**The minimum direct gap, density and mean nearest-neighbour distance of crystals that contain carbon as calculated**

I used GPAW 26.7.0 with LDA to calculate the minimum direct gap, density and mean nearest-neighbour distance of 11 crystals that contain carbon. The table collects the results. The densities here are probably slightly too high, since LDA usually gives volumes slightly smaller than measured.

```
crystal	structure	minimum direct gap (eV)	density (g/cm³)	mean nearest-neighbour distance (Å)
CO2	P6_422	6.396	3.1	1.376
CuCSN	P6_3mc	2.247	3.2	1.459
Li2CN2	I4/mmm	3.407	1.6	1.548
BaCO3	R32	4.115	4.1	1.556
B4C	R-3m	1.474	2.6	1.601
BaCN2	R-3m	3.662	3.8	1.612
SiC	wurtzite	3.903	3.3	1.875
TiSi3C4	P3m1	1.059	3.5	1.890
GeC	zinc blende	3.675	6.0	1.967
CdSe3C	R-3c	0.583	5.5	2.020
SnC	zinc blende	0.984	7.0	2.158
```

The mean nearest-neighbour distance tends to grow with the density, with some exceptions. I note BaCO3 and SiC as one departure from the rule. The density of BaCO3 (4.1 g/cm³) is higher than that of SiC (3.3 g/cm³), and still its mean nearest-neighbour distance, 1.556 Å, is smaller than 1.875 Å. Averaged over the 3 crystals that contain nitrogen, the density is 2.9 g/cm³. For the rest it is 4.4 g/cm³. In this table the highest density belongs to SnC, with 7.0 g/cm³, and the lowest density to Li2CN2, with 1.6 g/cm³.